This table gives the minimum direct gap and mean nearest-neighbour distance of 7 films that contain phosphorus. The figures were calculated, using PBEsol within VASP.

```
crystal              crystal structure                    film  minimum direct gap (eV)  mean nearest-neighbour distance (Å)
B3P2N(100)                        Imm2                   9.0 Å                    1.387                               1.6627
Al4PN3(11-20)                     P3m1                   4.9 Å                    1.594                               1.8967
Al2BAsP2(100)                     Imm2                   3.7 Å                    1.831                               2.0599
GaP(110)                             –   8 Å, P at the surface                    1.712                               2.3300
Ga2In2SbAsP2(11-20)                  –  8 Å, Sb at the surface                    1.463                               2.4427
InP(110)                   zinc blende                  14.5 Å                    1.003                               2.5295
In3SbP2(11-20)                    P3m1                   4.3 Å                    1.707                               2.5408
```

- We find no clear pattern linking the minimum direct gap to the mean nearest-neighbour distance in this set.
- For the minimum direct gap, the extremes are Al2BAsP2(100) (1.831 eV) and InP(110) (1.003 eV), the former being the largest and the latter the smallest.
- Averaged over the 3 crystals that contain indium, the minimum direct gap is 1.391 eV. For the remaining crystals it is 1.631 eV.